Films with (110) faces: calculated work function and surface energy

For 11 films with (110) faces I calculated the work function and surface energy with PBEsol, running the calculations in Quantum ESPRESSO 7.5. The results are in the table that follows.

| crystal | crystal structure | film | work function (eV) | surface energy (J/m²) |
|---|---|---|---|---|
| Sr(110) | bcc | 16.5 Å | 2.6 | 0.40 |
| Zr2Cu(110) | I4/mmm | 11.3 Å | 3.9 | 1.90 |
| Al7Cu(110) | Pmmm | 11.4 Å | 4.1 | 0.93 |
| In2Au(110) | antifluorite | 6.9 Å | 4.2 | 0.70 |
| TiTaRu2(110) | Heusler | 4.4 Å | 4.4 | 2.44 |
| CoNiSi4(110) | I4_1/amd | 3.8 Å | 4.7 | 1.76 |
| MnAu2(110) | I4/mmm | 7.1 Å | 4.8 | 1.23 |
| AlFe(110) | CsCl type | 6.0 Å | 4.8 | 2.34 |
| Co3Pd2(110) | I4/mmm | 7.4 Å | 4.9 | 2.23 |
| CoSi2(110) | fluorite | 9.4 Å | 5.0 | 1.99 |
| FeCo(110) | CsCl type | 9.9 Å | 5.0 | 2.64 |

As a tendency, the surface energy and the work function rise together in this table. Compare TiTaRu2(110) with CoSi2(110). Although TiTaRu2(110) has the higher surface energy, 2.44 J/m² against 1.99 J/m², its work function of 4.4 eV is smaller than that of CoSi2(110), 5.0 eV. A further exception is Zr2Cu(110). Its surface energy is higher than that of In2Au(110) (1.90 J/m² against 0.70 J/m²), yet its work function is smaller (3.9 eV against 4.2 eV). The mean surface energy is 2.16 J/m² for the 4 crystals that contain cobalt and 1.42 J/m² for all other crystals here. I find the highest surface energy for FeCo(110), 2.64 J/m², and the lowest for Sr(110), 0.40 J/m².